Here we present change in volume per atom and distance to the site's neighbours for 14 point defects in crystals that contain sulfur, all calculated with PET-OMat-S in UPET 0.3.1.

```
crystal     crystal structure                      defect  change in volume (%)  mean distance to neighbours (Å)
PbSnS2                   R-3m  Se-doped, cell of 28 atoms                  0.83                           3.0269
Cu2ZnSnS4                 I-4  Bi-doped, cell of 32 atoms                  3.84                           2.7127
In4SeS5                    C2  Ge-doped, cell of 40 atoms                 −0.45                           2.6312
ZnCd2S3                  P3m1                     16.7% P                 −0.37                           2.5577
PtS                  P4_2/mmc  Sn-doped, cell of 32 atoms                  2.08                           2.5298
Al2Hg3S6                   R3  Mg-doped, cell of 33 atoms                  0.74                           2.4983
Cd3HgSe2S2               P3m1  Ga-doped, cell of 32 atoms                 −0.89                           2.4982
PbS                 rock salt                    6.25% Ir                 −2.76                           2.4808
CuInS2                  I-42d  Ge-doped, cell of 32 atoms                 −0.51                           2.4726
MgZnSeS                  Pmm2                    12.5% As                  0.61                           2.4653
CuAgS                    Cmcm                      25% Zn                  3.39                           2.3798
GaInS3                     Cm                    16.7% Ti                  0.67                           2.3136
ZnS               zinc blende                    6.25% Co                 −0.59                           2.2923
Co3S4                   Fd-3m                    8.33% Al                  2.96                           2.2665
```

Se-doped PbSnS2 shows the largest distance to the site's neighbours in the table, at 3.0269 Å, while Co3S4 with 8.33% Al shows the smallest, at 2.2665 Å. No clear trend links the distance to the site's neighbours to the change in volume per atom within this table. A similar distance to the site's neighbours does not mean a similar change in volume per atom: Mg-doped Al2Hg3S6 and PbS with 6.25% Ir have 2.4983 Å and 2.4808 Å, but 0.74 % and −2.76 %.